Calculated values of the transverse speed of sound and effective hole mass are given below for 7 crystals of four elements. They were obtained with r2SCAN+rVV10, using the unnamed plane-wave code.

| crystal | transverse speed of sound (km/s) | hole mass (mₑ) |
|---|---|---|
| RbPb2AsBr2 (P-6m2) | 1.5 | 0.441 |
| PbSbS2Br (C2/m) | 1.5 | 0.819 |
| Sr2SiN2Cl2 (C2/m) | 2.3 | 1.990 |
| Y4NiPt3Sb4 (P-43m) | 2.5 | 0.149 |
| TaAlPb2O6 (Fm-3m) | 3.2 | 0.457 |
| YAlInN3 (P3m1) | 3.9 | 0.693 |
| Al2Ga3InN6 (P31m) | 4.4 | 0.528 |

When the entries are compared, no systematic connection is found between the effective hole mass and the transverse speed of sound. A mean transverse speed of sound of 3.8 km/s is obtained for the 3 crystals that contain aluminium, as compared with 1.9 km/s for the others.